## Table of volume per atom, density and band gap for crystals of space group Cmmm

The table lists the volume per atom, density and band gap of 11 crystals of space group Cmmm, calculated with optB88-vdW in SIESTA. Mean atomic mass: computed from the formula, independent of the calculations.

| crystal | volume per atom (Å³) | density (g/cm³) | mean atomic mass (u) | band gap (eV) |
|---|---|---|---|---|
| YRh2ReSi2 | 16.602 | 8.95 | 89.5 | 0.0 |
| YFe2ReSi2 | 15.067 | 8.14 | 73.8 | 0.0 |
| LaTaO4 | 15.022 | 7.07 | 64.0 | 2.2 |
| Zr3TaC4 | 12.576 | 8.30 | 62.8 | 0.0 |
| ZrHfNi4Si4 | 13.848 | 7.40 | 61.7 | 0.0 |
| IrRuO4 | 10.774 | 9.18 | 59.5 | 0.0 |
| YTaO4 | 13.432 | 6.88 | 55.6 | 2.5 |
| TiBr2F2 | 24.361 | 3.35 | 49.1 | 0.4 |
| ScTaO4 | 12.052 | 6.66 | 48.3 | 2.4 |
| HfSiO4 | 10.406 | 7.20 | 45.1 | 1.8 |
| ZrTiO4 | 11.826 | 4.75 | 33.8 | 2.0 |

The table shows a broad inverse relation between band gap and density: a larger band gap usually accompanies a lower density. A deviation: LaTaO4 has band gap 2.2 eV and density 7.07 g/cm³, while TiBr2F2 has band gap 0.4 eV and density 3.35 g/cm³. Although the band gap of LaTaO4 is larger, its density is higher. Mean band gap: 1.8 eV for the 6 crystals that contain oxygen, 0.1 eV for the rest.